Table of substitution energy, density of states near the Fermi level and change in volume per atom for bromine-doped crystals

The values in this table are substitution energy, density of states near the Fermi level and change in volume per atom for 10 bromine-doped crystals, calculated in VASP at the PBEsol level.

```
crystal,crystal structure,defect,substitution energy (eV),DOS within 0.4 eV of the Fermi level (states/eV per atom),change in volume (%)
InMo6Se8,R-3,"Br-doped, cell of 30 atoms",-0.223,0.5,0.8
Zr2As3Se,P4mm,"Br-doped, cell of 24 atoms",0.824,0.3,0.7
Re3MoTe4S4,R3m,"Br-doped, cell of 24 atoms",1.577,0.2,0.6
PdTe2,CdI2 type,"Br-doped, +0.8% biaxial strain in the (0001) plane, cell of 27 atoms",0.076,0.5,0.3
GeSb2Te4,R-3m,"Br-doped, cell of 28 atoms",-0.300,0.5,0.1
PtBiTe,P2_13,"Br-doped, cell of 24 atoms",0.412,0.4,0.1
PtTe,R-3m,"Br-doped, +1% biaxial strain in the (0001) plane, cell of 28 atoms",0.459,0.4,-0.2
LaTe,rock salt,"Br-doped, cell of 32 atoms",0.369,0.7,-0.9
Zr6FeTe2,P-62m,"Br-doped, cell of 27 atoms",1.220,0.9,-1.0
Sc6NiTe2,P-62m,"Br-doped, cell of 27 atoms",0.781,1.1,-1.0
```

The change in volume per atom and the density of states near the Fermi level broadly run in opposite directions here. A larger change in volume per atom usually means a lower density of states near the Fermi level, though not in every case. The trend does not hold everywhere. Br-doped InMo6Se8 has a larger change in volume per atom than Br-doped PtBiTe (0.8 % vs. 0.1 %), and still its density of states near the Fermi level (0.5 states/eV per atom) is higher than that of Br-doped PtBiTe (0.4 states/eV per atom). Br-doped PdTe2 and Br-doped PtTe are another exception: Br-doped PdTe2 has the larger change in volume per atom of the two (0.3 % against -0.2 %), yet its density of states near the Fermi level is higher, at 0.5 states/eV per atom compared with 0.4 states/eV per atom for Br-doped PtTe. For clarity, these are neutral defects, and the energies assume atoms are exchanged with the pure elements.